The shear modulus and lattice thermal conductivity at 300 K shown in the table for 16 crystals of two elements are not measured but computed, using PET-OMat-S+D3(BJ) as implemented in UPET 0.3.1.

```
crystal    structure  shear modulus (GPa)  lattice thermal conductivity at 300 K (W/(m K))
HgS      zinc blende                   17                                              1.4
AlAs     zinc blende                   40                                             76.2
RuSe2           Pnnm                   81                                             33.9
HfS2       CdI2 type                   29                                             11.2
AlN        rock salt                  213                                             71.3
AlP      zinc blende                   48                                             95.7
FeSe2           Pnnm                  100                                             33.2
InSe             R3m                   15                                              6.7
ZnO         wurtzite                   43                                             47.1
AlN      zinc blende                  127                                            320.8
OsSe2           Pnnm                   94                                             31.1
WS2         P6_3/mmc                   39                                            127.4
InP      zinc blende                   30                                             66.3
WSe2        P6_3/mmc                   37                                             34.5
ZrS2       CdI2 type                   28                                             10.9
BaS        rock salt                   25                                              7.3
```

The two ends of the table in lattice thermal conductivity at 300 K are AlN (zinc blende), with 320.8 W/(m K), and HgS, with 1.4 W/(m K), the former having the highest lattice thermal conductivity at 300 K and the latter the lowest lattice thermal conductivity at 300 K. Crystals with a higher lattice thermal conductivity at 300 K tend to have a higher shear modulus as well, although this is a tendency rather than a strict rule. WS2 and FeSe2 run against this tendency. WS2 has the higher lattice thermal conductivity at 300 K (127.4 W/(m K) against 33.2 W/(m K)), while its shear modulus of 39 GPa is lower than the 100 GPa of FeSe2. Along AlN (zinc blende) 320.8 W/(m K), AlP 95.7 W/(m K), AlAs 76.2 W/(m K), where only one element changes down its group, the lattice thermal conductivity at 300 K decreases from each crystal to the next.